# Calculated formation energy, density and volume per atom, crystals that contain nickel

I computed formation energy, density and volume per atom for 11 crystals that contain nickel with PBEsol, using VASP 6.6.1. The results are in the table. The mean atomic mass follows from the formula alone.

| crystal | structure | formation energy (eV/atom) | density (g/cm³) | volume per atom (Å³) | mean atomic mass (u) |
|---|---|---|---|---|---|
| NiP2O6 | P-31m | −1.8127 | 4.7 | 8.4 | 24.07 |
| AlNi2O4 | spinel | −1.5575 | 5.3 | 9.4 | 29.77 |
| Al6CoNi4Pt | P4/mmm | −0.7104 | 7.5 | 12.1 | 54.22 |
| Fe3Co3Ni2 | Pmmm | −0.0079 | 9.0 | 10.7 | 57.72 |
| Al4Co2NiIr | Pmm2 | −0.6966 | 8.2 | 12.0 | 59.59 |
| InCo2Ni | Cmmm | 0.2527 | 9.6 | 12.6 | 72.84 |
| MnFe2Ni4Pt | Pmm2 | −0.0622 | 10.7 | 11.5 | 74.56 |
| Mn2NiCuSb2 | P-4m2 | −0.0159 | 7.7 | 17.2 | 79.27 |
| NiCu2Pt | C2/m | −0.0969 | 13.1 | 12.1 | 95.22 |
| TiNiPtRu | P4mm | −0.3031 | 12.4 | 13.5 | 100.68 |
| In6NiCu2Ag3Au3 | R3 | −0.0629 | 10.5 | 18.9 | 119.28 |

The density is highest for NiCu2Pt, with 13.1 g/cm³, and lowest for NiP2O6, with 4.7 g/cm³. Where the density is higher, the mean atomic mass is mostly higher as well. One exception: Fe3Co3Ni2 has a higher density than Mn2NiCuSb2, 9.0 g/cm³ against 7.7 g/cm³, but its mean atomic mass is lower, 57.72 u against 79.27 u. The heavier atoms of Mn2NiCuSb2 do not make it the denser of the two. Its volume per atom is 17.2 Å³, compared with 10.7 Å³ for Fe3Co3Ni2, and this larger volume is what lowers its density. A further case is NiCu2Pt and In6NiCu2Ag3Au3. NiCu2Pt has a higher density than In6NiCu2Ag3Au3 (13.1 g/cm³ vs. 10.5 g/cm³), while its mean atomic mass is lower (95.22 u vs. 119.28 u). I note that In6NiCu2Ag3Au3 has the heavier atoms and still the lower density. The reason is the space per atom, 18.9 Å³ for In6NiCu2Ag3Au3 compared with 12.1 Å³ for NiCu2Pt. Mean density: 10.9 g/cm³ for the 4 crystals that contain platinum, 7.9 g/cm³ for the rest. The density hardly differs between MnFe2Ni4Pt (10.7 g/cm³) and In6NiCu2Ag3Au3 (10.5 g/cm³). The mean atomic mass does: 74.56 u against 119.28 u.